# Crystals of space group P4/nmm: computed elastic constant C11, density and volume per atom

We calculated the elastic constant C11, density and volume per atom of 8 crystals of space group P4/nmm. The method was PBE, and the program was VASP. The results are in the table. No calculation was needed for the mean atomic mass. The formula fixed it.

| crystal | C11 (GPa) | density (g/cm³) | mean atomic mass (u) | volume per atom (Å³) |
|---|---|---|---|---|
| BaZnPF | 106.43 | 5.1 | 63 | 20.70 |
| BaZnAsF | 100.43 | 5.6 | 74 | 21.91 |
| TaAsO5 | 275.54 | 6.0 | 48 | 13.25 |
| LiBeP | 174.57 | 2.0 | 16 | 12.99 |
| BaZnNF | 104.00 | 5.9 | 59 | 16.46 |
| LaZnSbO | 126.64 | 6.5 | 86 | 21.74 |
| BaZnSbF | 79.93 | 5.8 | 86 | 24.70 |
| LaHS | 144.94 | 5.2 | 57 | 18.15 |

We saw a tendency in the table. Where the volume per atom was larger, the elastic constant C11 was mostly lower. LaZnSbO went against this. Its volume per atom was larger than that of BaZnNF (21.74 Å³ against 16.46 Å³). Yet its elastic constant C11 was higher: 126.64 GPa against 104.00 GPa. The elastic constant C11 was highest for TaAsO5 (275.54 GPa) and lowest for BaZnSbF (79.93 GPa).